We collect here the volume per atom, maximum atomic spin moment and formation energy of 6 crystals that contain calcium. Each value was computed with PBE+U using VASP 6.6.1.

| crystal | volume per atom (Å³) | max. spin moment of an atom (μB) | formation energy (eV/atom) |
|---|---|---|---|
| Ca4Cr6MoO16 (Fmm2) | 16.97 | 2.86 | -2.384 |
| Ba3CaCr4O12 (P1) | 12.32 | 2.14 | -2.526 |
| CaMn3O7 (R-3) | 12.85 | 3.16 | -2.159 |
| Ca8MnGe2O14 (Imm2) | 14.56 | 2.98 | -2.951 |
| Ca2Fe2CuO5 (Cmmm) | 12.70 | 3.69 | -2.068 |
| Ca4Fe8NiO17 (P1) | 12.00 | 4.28 | -2.141 |

- Crystals with a larger maximum atomic spin moment tend to have a higher formation energy.
- Ca8MnGe2O14 runs against this tendency when compared with Ca4Cr6MoO16. Its maximum atomic spin moment is larger, with 2.98 μB as opposed to 2.86 μB. Its formation energy, however, is lower, with -2.951 eV/atom as opposed to -2.384 eV/atom.
- Ca2Fe2CuO5 shows the highest formation energy in the table, with -2.068 eV/atom. Ca8MnGe2O14 lies at the other end, with -2.951 eV/atom.